### Volume per atom, bulk modulus and shear modulus for crystals that contain copper

For 8 crystals that contain copper, the volume per atom, bulk modulus and shear modulus were calculated in UPET 0.3.1 at the PET-OMat-S level and are listed in the table.

```
crystal       structure  volume per atom (Å³)  bulk modulus (GPa)  shear modulus (GPa)
Co5CuPt2           P3m1                12.489              187.56                   85
Ti2Al9Ni2Cu2       P3m1                15.656              103.56                   54
Cu7Ir            P4/mmm                12.217              161.07                   52
Al4NiCu2Ir         Pmmm                13.112              148.28                   51
Zn4Cr3Cu          Im-3m                14.221               93.28                   46
Zn4NiCu3         I4/mmm                12.702              120.27                   38
FeCuRh2F12          P-1                12.643               36.20                   28
AlCuSn             Ima2                18.125               66.42                   24
```

The highest shear modulus in the table belongs to Co5CuPt2 (85 GPa), the lowest to AlCuSn (24 GPa). Crystals with a higher shear modulus mostly have a higher bulk modulus as well. Compare Ti2Al9Ni2Cu2 and Al4NiCu2Ir: the shear modulus of Ti2Al9Ni2Cu2 is higher (54 GPa against 51 GPa), while its bulk modulus of 103.56 GPa is lower than the 148.28 GPa of Al4NiCu2Ir.